The table lists the electron affinity, band gap and ionisation energy of 8 films with (100) faces. We calculate all values with PBE in GPAW.

| crystal | crystal structure | film | electron affinity (eV) | band gap (eV) | ionisation energy (eV) |
|---|---|---|---|---|---|
| GaInSbAs(100) | Pmm2 | 10.9 Å | 4.123 | 0.44 | 4.565 |
| CdBiS2Br(100) | C2/m | 19.9 Å | 4.224 | 0.76 | 4.980 |
| Si(100) | C2/m | 10.4 Å, H-capped | 3.717 | 1.15 | 4.871 |
| BaZnPF(100) | P4/nmm | 4.2 Å | 2.858 | 1.22 | 4.075 |
| HfSnO4(100) | C2/m | 10.5 Å | 4.304 | 1.67 | 5.972 |
| MgTaNbO6(100) | P4_2nm | 7.2 Å | 5.128 | 2.78 | 7.912 |
| MgZnTe2(100) | Pmn2_1 | 4.5 Å | 2.983 | 2.84 | 5.819 |
| SiO2(100) | rutile | 16.9 Å | 3.913 | 4.58 | 8.494 |

As a rule, the table shows a higher ionisation energy for crystals whose band gap is larger. The trend breaks for BaZnPF(100) and CdBiS2Br(100). Although the band gap of BaZnPF(100) is larger (1.22 eV, compared with 0.76 eV for CdBiS2Br(100)), the ionisation energy of BaZnPF(100) is lower (4.075 eV, compared with 4.980 eV). If we split the table, the 3 crystals that contain oxygen reach a mean ionisation energy of 7.459 eV, and the rest reach 4.862 eV.